For 12 crystals of space group P6_3/mmc that contain sulfur, I calculated the lattice parameter a and density with rev-vdW-DF2 in VASP, and the results are in the table below.

```
crystal  a (Å)  density (g/cm³)
PbS       4.98             6.15
InS       3.89             4.56
CuS       3.79             4.68
SnS2      3.61             4.51
GaS       3.60             3.87
ZrS2      3.56             3.87
HfS2      3.51             6.14
GeS2      3.45             4.08
TiS2      3.33             3.28
RuS2      3.29             5.18
WS2       3.17             7.63
MoS2      3.17             4.97
```

In the series TiS2 3.33 Å, ZrS2 3.56 Å, HfS2 3.51 Å, only one element changes, moving down its group, but the lattice parameter a does not move in one direction. No clear link shows up between the lattice parameter a and the density in this set. ZrS2 and HfS2 have nearly the same lattice parameter a (3.56 Å and 3.51 Å), but clearly different values of the density: 3.87 g/cm³ against 6.14 g/cm³.